### Sheets that contain chlorine: band gap and electron affinity

Here we compare band gap and electron affinity for 8 sheets that contain chlorine. The values come from calculations with LDA, run in VASP 6.6.1.

\begin{tabular}{lrrr}
\hline
crystal & form & band gap (eV) & electron affinity (eV) \\
\hline
CrClO & single layer & 0.43 & 5.031 \\
NiCl2 & single layer & 0.56 & 5.669 \\
CrCl3 & single layer & 1.41 & 5.020 \\
Cd2I3Cl & single layer & 2.10 & 4.256 \\
Cd2I2BrCl & single layer & 2.33 & 4.056 \\
Cd2Br3Cl & single layer & 3.31 & 4.003 \\
CdCl2 & turned 180°, Cl over Cd & 3.67 & 4.311 \\
MgCl2 & single layer & 6.05 & 2.279 \\
\hline
\end{tabular}

The largest electron affinity belongs to NiCl2 (5.669 eV). The smallest electron affinity belongs to MgCl2 (2.279 eV). As a rule, a larger band gap goes with a smaller electron affinity. Some crystals may not follow it. Take CdCl2 and Cd2I2BrCl. CdCl2 has the larger band gap, 3.67 eV against 2.33 eV. But its electron affinity is larger, 4.311 eV against 4.056 eV.